### Point defects in crystals that contain silicon: calculated distance to the site's neighbours and maximum atomic spin moment

We calculated the distance to the site's neighbours and maximum atomic spin moment of 8 point defects in crystals that contain silicon with PBE in GPAW 26.7.0. The results are collected in the table below.

| crystal | crystal structure | defect | mean distance to neighbours (Å) | max. spin moment of an atom (μB) |
|---|---|---|---|---|
| Na2Al2SiGe | P4mm | Ti-doped, cell of 24 atoms | 3.234 | 0.9 |
| Co2Ni2SiGe | Pm | 25% Au | 2.707 | 0.3 |
| Si2GeC | R3m | V-doped, cell of 28 atoms | 2.204 | 1.9 |
| Zr2SiGeO8 | I-4 | Ta-doped, cell of 24 atoms | 2.180 | 0.7 |
| TiSi5C6 | P3m1 | 16.7% B | 2.110 | 0.4 |
| Si5GeN8 | I-4 | O-doped, cell of 28 atoms | 1.899 | 0.2 |
| Si3GeO8 | Cmmm | 6.25% N | 1.847 | 0.3 |
| SiO2 | C2 | 25% Al | 1.762 | 0.2 |

As a rule of thumb for this table, the larger the distance to the site's neighbours, the larger the maximum atomic spin moment. Not every pair of crystals follows it. Co2Ni2SiGe with 25% Au and Ta-doped Zr2SiGeO8 do not follow this tendency. Co2Ni2SiGe with 25% Au has the larger distance to the site's neighbours (2.707 Å against 2.180 Å), but its maximum atomic spin moment is smaller (0.3 μB against 0.7 μB).

The largest distance to the site's neighbours in the table belongs to Ti-doped Na2Al2SiGe (3.234 Å), and the smallest to SiO2 with 25% Al (1.762 Å). Compare V-doped Si2GeC and Ta-doped Zr2SiGeO8. Their distances to the site's neighbours are close, 2.204 Å against 2.180 Å. Their maximum atomic spin moments are not: 1.9 μB against 0.7 μB. For the 3 crystals that contain oxygen, the mean distance to the site's neighbours is 1.930 Å, compared with 2.431 Å for the others.